**Results for niobium-doped crystals that contain oxygen: change in volume per atom, maximum gap near the Fermi level and substitution energy**

This page gives calculated change in volume per atom, maximum gap near the Fermi level and substitution energy for 13 niobium-doped crystals that contain oxygen. The calculations were done in Quantum ESPRESSO 7.5 at the PBEsol level.

```json
[
  {"crystal": "WMoO6", "crystal structure": "Cmcm", "defect": "Nb-doped, cell of 32 atoms", "change in volume (%)": 0.94, "max. gap near the Fermi level (eV)": 0.507, "substitution energy (eV)": 0.02},
  {"crystal": "WO3", "crystal structure": "P4/nmm", "defect": "Nb-doped, −1% biaxial strain in the (001) plane, cell of 32 atoms", "change in volume (%)": 0.56, "max. gap near the Fermi level (eV)": 0.852, "substitution energy (eV)": 0.18},
  {"crystal": "BaSnO3", "crystal structure": "cubic perovskite", "defect": "Nb-doped, cell of 35 atoms", "change in volume (%)": 1.34, "max. gap near the Fermi level (eV)": 1.346, "substitution energy (eV)": -3.63},
  {"crystal": "HfWO5", "crystal structure": "Cc", "defect": "Nb-doped, cell of 28 atoms", "change in volume (%)": 0.35, "max. gap near the Fermi level (eV)": 2.392, "substitution energy (eV)": -0.09},
  {"crystal": "Li2HfMoO6", "crystal structure": "R3", "defect": "Nb-doped, cell of 40 atoms", "change in volume (%)": 0.87, "max. gap near the Fermi level (eV)": 2.518, "substitution energy (eV)": -0.33},
  {"crystal": "Sr2ZrTiO6", "crystal structure": "I4/m", "defect": "Nb-doped, cell of 40 atoms", "change in volume (%)": -0.70, "max. gap near the Fermi level (eV)": 2.601, "substitution energy (eV)": 2.00},
  {"crystal": "HfTiO4", "crystal structure": "P2_12_12", "defect": "Nb-doped, cell of 24 atoms", "change in volume (%)": 1.88, "max. gap near the Fermi level (eV)": 2.904, "substitution energy (eV)": 1.60},
  {"crystal": "CaSiSnO5", "crystal structure": "C2/c", "defect": "Nb-doped, cell of 32 atoms", "change in volume (%)": 4.48, "max. gap near the Fermi level (eV)": 3.000, "substitution energy (eV)": 2.43},
  {"crystal": "Li2ZrWO6", "crystal structure": "R3", "defect": "Nb-doped, cell of 40 atoms", "change in volume (%)": 0.67, "max. gap near the Fermi level (eV)": 3.103, "substitution energy (eV)": 0.65},
  {"crystal": "Zr3HfO8", "crystal structure": "P-4m2", "defect": "Nb-doped, cell of 48 atoms", "change in volume (%)": -0.34, "max. gap near the Fermi level (eV)": 3.445, "substitution energy (eV)": 3.37},
  {"crystal": "ZrO2", "crystal structure": "I4_1/amd", "defect": "Nb-doped, cell of 30 atoms", "change in volume (%)": -0.79, "max. gap near the Fermi level (eV)": 3.505, "substitution energy (eV)": 3.29},
  {"crystal": "TiSiO4", "crystal structure": "P2", "defect": "Nb-doped, cell of 36 atoms", "change in volume (%)": 2.14, "max. gap near the Fermi level (eV)": 3.776, "substitution energy (eV)": 2.58},
  {"crystal": "CaWO4", "crystal structure": "I4_1/a", "defect": "Nb-doped, cell of 24 atoms", "change in volume (%)": -0.48, "max. gap near the Fermi level (eV)": 3.796, "substitution energy (eV)": 0.84}
]
```

Sorting by maximum gap near the Fermi level does not bring the change in volume per atom into any recognisable order. Averaged over the 4 crystals that contain zirconium, the change in volume per atom is -0.29 %. For the rest it is 1.34 %.